**Films that contain platinum: work function and density of states near the Fermi level**

Each row gives one of 11 films that contain platinum, with the work function and density of states near the Fermi level calculated with PBEsol in VASP 6.6.1.

| crystal | crystal structure | film | work function (eV) | DOS within 0.2 eV of the Fermi level (states/eV per atom) |
|---|---|---|---|---|
| GdZrPt6(111) | – | 9 Å, Zr at the surface | 5.205 | 0.93 |
| CrPtTe4(10-10) | P-3m1 | 13.7 Å | 5.032 | 0.49 |
| Ni4Pd2Pt3(001) | – | 12 Å, Pd at the surface | 4.985 | 1.57 |
| GdScPt6(111) | – | 9 Å, Sc at the surface | 4.902 | 0.97 |
| Co2Ni2CuPt(001) | – | 10 Å, Cu at the surface | 4.862 | 1.15 |
| Pt2SiGe(010) | Pmc2_1 | 18.1 Å | 4.698 | 0.40 |
| La3Sc2Pt10Si5Ge5(010) | – | 11 Å, Sc at the surface | 4.541 | 0.52 |
| Al4CdPt(11-20) | R-3m | 6.4 Å | 4.468 | 0.48 |
| Cu4Pt(001) | Immm | 13.0 Å | 4.428 | 0.40 |
| LaPt2SiGe(010) | – | 11 Å, La at the surface | 4.084 | 0.45 |
| Sc2Pt3Si2(010) | – | 13 Å, Sc at the surface | 3.711 | 0.41 |

As a rule, the work function is larger where the density of states near the Fermi level is higher, with some exceptions. Co2Ni2CuPt(001) runs against this: its density of states near the Fermi level is higher than that of CrPtTe4(10-10) (1.15 states/eV per atom against 0.49 states/eV per atom), yet its work function is smaller (4.862 eV against 5.032 eV).